# Calculated mean nearest-neighbour distance, effective electron mass and band gap of crystals of three elements

This table lists the mean nearest-neighbour distance, effective electron mass and band gap of 10 crystals of three elements. All values were calculated with r2SCAN+rVV10 in VASP.

```
crystal,structure,mean nearest-neighbour distance (Å),electron mass (mₑ),band gap (eV)
GaBN2,Pmm2,1.54,0.5,2.636
GaBN2,Aem2,1.55,0.5,3.018
MgSc2O4,I4/mmm,1.89,0.8,2.884
SnPb2O4,P1,2.11,0.8,2.289
CdPbO2,P4/nmm,2.26,0.5,1.548
AlSiSe,R-3m,2.41,0.7,1.381
HfTiS4,P3m1,2.48,1.0,0.649
Ge4Se3S,Cm,2.49,0.3,1.088
Cd5TeSe4,I-4m2,2.67,0.1,0.859
LiYS2,R-3m,2.72,0.5,2.285
```

The mean nearest-neighbour distance and the band gap tend to move in opposite directions in this table. A crystal with a larger mean nearest-neighbour distance will most often have a smaller band gap. A few may break the pattern. Not every pair follows the trend. For LiYS2 the mean nearest-neighbour distance is 2.72 Å and the band gap is 2.285 eV. For HfTiS4 they are 2.48 Å and 0.649 eV. So LiYS2 has the larger mean nearest-neighbour distance, but its band gap is larger. Which crystal has the largest mean nearest-neighbour distance? It is LiYS2, at 2.72 Å. The smallest belongs to GaBN2 (Pmm2), at 1.54 Å.